# Summary of band gap, electron affinity and ionisation energy across films that contain silicon

Entries: 10 films that contain silicon. Columns: band gap, electron affinity and ionisation energy, as calculated with HSEsol in VASP. Geometries come from an earlier relaxation with PBEsol.

\begin{tabular}{lrrrrr}
\hline
crystal & crystal structure & film & band gap (eV) & electron affinity (eV) & ionisation energy (eV) \\
\hline
Si3GeSn2(100) & I-4m2 & 8.3 Å, H-capped & 1.5 & 3.4 & 4.91 \\
MgSiAs2(110) & I-42d & 10.5 Å & 1.5 & 4.2 & 5.70 \\
SiGe(110) & zinc blende & 7.9 Å, H-capped & 1.8 & 3.2 & 5.02 \\
SiGeSn(100) & C2/m & 18.6 Å, H-capped & 0.9 & 3.9 & 4.75 \\
Si3Sn(11-20) & R3m & 8.1 Å, H-capped & 1.7 & 3.4 & 5.08 \\
Si2Ge3Sn(010) & Imm2 & 18.2 Å, H-capped & 1.0 & 3.5 & 4.57 \\
SiC(11-20) & wurtzite & 10.8 Å, H-capped & 3.6 & 2.1 & 5.70 \\
SiGeSn2(11-20) & R3m & 8.6 Å, H-capped & 1.5 & 3.4 & 4.92 \\
Si5Sn(11-20) & P3m1 & 5.9 Å, H-capped & 2.1 & 3.2 & 5.28 \\
SiO2(0001) & P3\_221 & 9.1 Å & 5.3 & 4.4 & 9.66 \\
\hline
\end{tabular}

Of all entries, SiO2(0001) has the highest ionisation energy at 9.66 eV, while Si2Ge3Sn(010) has the lowest at 4.57 eV. Crystals with a larger band gap mostly have a higher ionisation energy. Not every pair follows this. For SiGe(110) the band gap is 1.8 eV, for MgSiAs2(110) it is 1.5 eV, yet the ionisation energy of SiGe(110), at 5.02 eV, is lower than the 5.70 eV of MgSiAs2(110). Of the entries, 6 contain tin. Their ionisation energy averages 4.92 eV, that of the others 6.52 eV.